A table of elastic constant C44, elastic constant C11, transverse speed of sound and elastic constant C12 for crystals of two elements

In this example we computed the elastic constant C44, elastic constant C11, transverse speed of sound and elastic constant C12 of 9 crystals of two elements. Every calculation used PBEsol+D3 and was run in SIESTA.

```
crystal              C44 (GPa)  C11 (GPa)  transverse speed of sound (km/s)  C12 (GPa)
AlN (rock salt)            316        487                              7.69      154.2
BP (zinc blende)           184        334                              7.30       77.1
AlN (zinc blende)          179        287                              6.02      159.7
Li2S (antifluorite)         36         94                              4.55       23.1
InAs (zinc blende)          35         80                              2.13       47.9
ZnO (P4_2/mnm)              32        146                              2.26      121.3
InSb (zinc blende)          27         63                              1.90       36.4
NaH (rock salt)             23         48                              3.75       10.7
KH (rock salt)               9         32                              2.66        5.3
```

Next we compared the transverse speed of sound with the elastic constant C44. Crystals with a higher transverse speed of sound mostly had a higher elastic constant C44 as well, though not in every case. Not all crystals followed this. Compared with InAs, NaH had a higher transverse speed of sound, 3.75 km/s against 2.13 km/s, and still a lower elastic constant C44, 23 GPa against 35 GPa. The highest transverse speed of sound in the table belonged to AlN (rock salt), with 7.69 km/s, and the lowest to InSb, with 1.90 km/s.